The table lists 7 crystals of space group P2_1/c that contain nitrogen. For each one it gives the lattice parameter c, lattice parameter b, mean nearest-neighbour distance and density. All values were calculated with PBE in GPAW.

| crystal | c (Å) | b (Å) | mean nearest-neighbour distance (Å) | density (g/cm³) |
|---|---|---|---|---|
| ZnSiN2 | 5.311 | 6.2721 | 1.818 | 4.51 |
| ZnGeN2 | 5.538 | 6.4566 | 1.916 | 5.55 |
| MgGeN2 | 5.581 | 6.5599 | 1.929 | 4.06 |
| GeSnN2 | 5.538 | 6.4187 | 1.940 | 5.34 |
| CdGeN2 | 5.714 | 6.8567 | 1.969 | 6.12 |
| NbNO | 5.212 | 5.0466 | 2.009 | 6.31 |
| TaNO | 5.224 | 5.0674 | 2.039 | 10.72 |

CdGeN2 has the largest lattice parameter c in the table, at 5.714 Å. NbNO has the smallest, at 5.212 Å. In most cases, the crystal with the larger lattice parameter b also has the larger lattice parameter c. On average, the lattice parameter c is 5.593 Å for the 4 crystals that contain germanium, and 5.249 Å for the others. Volumes from PBE tend to be a little too large. As a result, the densities come out slightly low.